# Calculated net spin moment per atom, mean nearest-neighbour distance and band gap for crystals that contain oxygen

We have now calculated the net spin moment per atom, mean nearest-neighbour distance and band gap for 7 crystals that contain oxygen, using revTPSS in VASP 6.6.1, and the results are collected in the table.

| crystal | net moment per atom (μB) | mean nearest-neighbour distance (Å) | band gap (eV) |
|---|---|---|---|
| NdO (rock salt) | 1.750 | 2.492 | 0.00 |
| LaFeO3 (R3m) | 0.000 | 2.053 | 0.81 |
| NiO (R-3m) | 0.000 | 2.080 | 1.32 |
| CaFeSO (Cmc2_1) | 0.000 | 2.080 | 0.31 |
| FeHO2 (C2/c) | 0.000 | 1.533 | 0.76 |
| NiO (rock salt) | 0.990 | 2.097 | 0.00 |
| FeNi2O4 (spinel) | 0.286 | 1.925 | 0.00 |

Where the band gap is larger, the net spin moment per atom is usually smaller.